Using r2SCAN in GPAW 26.7.0, I worked out the gap between filled and empty levels and maximum atomic spin moment for 10 zirconium vacancies, and these calculated values make up the table below.

```
crystal    crystal structure                                      defect  gap between filled and empty levels (eV)  max. spin moment of an atom (μB)
ZrO2                P4_2/nmc                Zr vacancy, cell of 23 atoms                                     1.045                              0.49
Zr3GeO8                I-42m  Zr vacancy (4-fold site), cell of 23 atoms                                     0.956                              0.50
Zr3SiO8                P-43m                Zr vacancy, cell of 47 atoms                                     0.950                              0.48
ZrHfO4                I4_1/a                Zr vacancy, cell of 23 atoms                                     0.745                              0.49
Mg2Zr3O8              P6_3mc                Zr vacancy, cell of 25 atoms                                     0.722                              0.49
Zr2SiGeO8                I-4  Zr vacancy (site 2 of 2), cell of 23 atoms                                     0.218                              0.47
Zr2HfTiO8              I-42m                Zr vacancy, cell of 23 atoms                                     0.116                              0.47
Zr3TiO8                I-42m  Zr vacancy (8-fold site), cell of 23 atoms                                     0.036                              0.46
ZrHfSe4                    –         Zr vacancy, sheet, cell of 23 atoms                                     0.000                              0.20
Zr3Sn3N8                R-3m  Zr vacancy (6-fold site), cell of 27 atoms                                     0.000                              0.21
```

- Looking at the maximum atomic spin moment, the two ends of the range are the Zr vacancy in Zr3GeO8 at 0.50 μB and the Zr vacancy in ZrHfSe4 at 0.20 μB.
- There is a general tendency for the maximum atomic spin moment to be larger where the gap between filled and empty levels is larger.
- One exception concerns the Zr vacancy in Zr3SiO8 and the Zr vacancy in Mg2Zr3O8. The gap between filled and empty levels is larger for the Zr vacancy in Zr3SiO8 (0.950 eV) than for the Zr vacancy in Mg2Zr3O8 (0.722 eV), while the maximum atomic spin moment of the Zr vacancy in Zr3SiO8, at 0.48 μB, is smaller than that of the Zr vacancy in Mg2Zr3O8, at 0.49 μB.